The table lists the density of states near the Fermi level and work function of 15 films that contain oxygen, calculated with r2SCAN in VASP. The geometries used here were relaxed with PBEsol in an earlier step.

```
crystal	crystal structure	film	DOS within 0.2 eV of the Fermi level (states/eV per atom)	work function (eV)
AuO2(001)	I4_1/amd	7.1 Å	0.901	6.61
TcO2(010)	P2_1/c	9.5 Å	0.505	5.69
IrWO4(100)	Cmmm	9.8 Å	0.587	5.63
RuO2(100)	rutile	4.5 Å	0.857	5.53
VRuO4(010)	P2_1/c	7.2 Å	0.642	5.50
CuO(101)	–	8 Å, O at the surface	0.677	5.46
TaWO4(110)	I4_1md	7.4 Å	0.197	4.88
Ca2CuCl2O2(100)	I4/mmm	5.7 Å	0.248	4.71
CoPtO2(11-20)	R-3m	8.4 Å	0.385	4.68
TiNbO4(100)	Cmmm	6.6 Å	0.401	4.66
CsO2(001)	I4/mmm	10.7 Å	2.260	4.41
Ca2CuO3(010)	Immm	3.8 Å	0.580	4.00
LiVO2(11-20)	R-3m	6.9 Å	0.525	3.29
La2BiO2(101)	I4/mmm	3.9 Å	0.401	3.13
Ce2O3(0001)	–	12 Å, O at the surface	1.426	2.54
```

No clear link between the density of states near the Fermi level and the work function appears in these data. At 2.260 states/eV per atom, the density of states near the Fermi level of CsO2(001) is the highest in the set, and at 0.197 states/eV per atom, that of TaWO4(110) is the lowest.